The table lists the maximum atomic spin moments of 12 crystals that contain iron, calculated with HSE03 in the unnamed plane-wave code. Prior to these calculations, the structures were relaxed with PBE. The column of mean atomic mass is determined by the formula, not by the calculations.

| crystal | structure | mean atomic mass (u) | max. spin moment of an atom (μB) |
|---|---|---|---|
| FeCuSeO | P3m1 | 53.6 | 3.600 |
| FeAgO2 | Cmcm | 48.9 | 4.039 |
| YFeO3 | cubic perovskite | 38.5 | 3.965 |
| FeO | R-3m | 35.9 | 3.465 |
| FeO | NiAs type | 35.9 | 3.449 |
| GeFe2O4 | spinel | 35.5 | 3.493 |
| FeGeO3 | C2/c | 35.3 | 3.462 |
| FeF3 | R-3c | 28.2 | 4.130 |
| Na2FeCoF6 | C2/m | 27.5 | 3.456 |
| Na2MnFeF6 | C2/m | 27.1 | 4.301 |
| Na2CrFeF6 | C2/m | 26.8 | 3.556 |
| FePO4 | P3_121 | 25.1 | 3.905 |

Na2MnFeF6 has the largest maximum atomic spin moment in the table, and FeO (NiAs type) has the smallest maximum atomic spin moment. No systematic trend connects the maximum atomic spin moment with the mean atomic mass in the table.